For 9 sheets that contain oxygen, the minimum direct gap, electron affinity, energy above the bulk and effective electron mass were calculated with r2SCAN+D3(BJ), using VASP, and are listed in the table.

| crystal | form | minimum direct gap (eV) | electron affinity (eV) | energy above the bulk (J/m²) | electron mass (mₑ) |
|---|---|---|---|---|---|
| LuBiS2O | single layer | 1.0 | 3.897 | 0.6 | 0.13 |
| Ge2CO2 | 3 layers | 2.1 | 5.686 | 0.5 | 0.31 |
| PbO | 3 layers | 2.9 | 2.285 | 0.4 | 0.34 |
| Sn2O3 | 2 layers | 2.4 | 3.435 | 0.4 | 0.50 |
| Cu2SO4 | 2 layers | 2.1 | 3.311 | 0.6 | 0.78 |
| CaH2O2 | 3 layers | 4.5 | 0.615 | 0.5 | 0.79 |
| ScHO2 | single layer | 4.7 | 0.689 | 0.9 | 0.83 |
| MgH2O2 | 3 layers | 4.1 | 0.561 | 0.7 | 0.86 |
| MgMn2O8 | single layer | 2.1 | 6.676 | 0.3 | 5.15 |

Crystals with a larger minimum direct gap tend to have a smaller electron affinity. Compare ScHO2 with MgH2O2: the minimum direct gap is 4.7 eV for ScHO2 and 4.1 eV for MgH2O2, so ScHO2 has the larger minimum direct gap. Its electron affinity, however, is larger, 0.689 eV against 0.561 eV. The electron affinity is largest for MgMn2O8 and smallest for MgH2O2, with values of 6.676 eV and 0.561 eV. The mean electron affinity is 0.622 eV among the 3 crystals that contain hydrogen and 4.215 eV among those that do not.